The shear modulus and mean nearest-neighbour distance shown here for 18 crystals of space group Cm were obtained by calculation, with MACE-MPA-0 as the method and MACE 0.3.16 as the program. The mean atomic mass comes straight from the formula and is not an outcome of the calculations.

| crystal | shear modulus (GPa) | mean atomic mass (u) | mean nearest-neighbour distance (Å) |
|---|---|---|---|
| Bi2Sb2Te5Se | 12.54 | 137.8 | 3.031 |
| Al12BiSb4AsP6 | 28.87 | 53.4 | 2.446 |
| Zr2HfTi3N6 | 132.92 | 49.0 | 2.176 |
| MgZn4O5 | 42.94 | 36.6 | 1.996 |
| Ga3In3As5P | 24.95 | 79.9 | 2.523 |
| Ta3Si4Ge2C5 | 68.08 | 61.5 | 1.977 |
| Sc4TiPN4 | 104.67 | 31.5 | 2.193 |
| Ga2In2Sb3P | 21.79 | 95.7 | 2.603 |
| Ta2Nb3N5 | 173.09 | 71.1 | 2.219 |
| Si5Ge6Sn | 35.72 | 57.9 | 2.426 |
| Al3InCd2O8 | 46.67 | 39.2 | 1.966 |
| Pd3PtSi2Ge2 | 50.56 | 89.5 | 2.475 |
| Ta3Nb2VN3 | 101.96 | 91.3 | 2.114 |
| Al4AsP3 | 42.62 | 34.5 | 2.384 |
| BaSr3I4O2 | 7.92 | 94.0 | 2.815 |
| W4MoC5 | 232.55 | 89.1 | 2.189 |
| Al2GaIn2P5 | 38.21 | 50.8 | 2.424 |
| AlGa2InSbAs3 | 26.61 | 78.5 | 2.526 |

No crystal in the table exceeds W4MoC5 in shear modulus, which reaches 232.55 GPa there, and none falls below BaSr3I4O2, at 7.92 GPa. On the whole, crystals with a larger mean nearest-neighbour distance have a lower shear modulus, though there are exceptions. One exception is Ta2Nb3N5 compared with Al3InCd2O8. Although the mean nearest-neighbour distance of Ta2Nb3N5 is larger, at 2.219 Å against 1.966 Å, its shear modulus of 173.09 GPa is higher than the 46.67 GPa of Al3InCd2O8.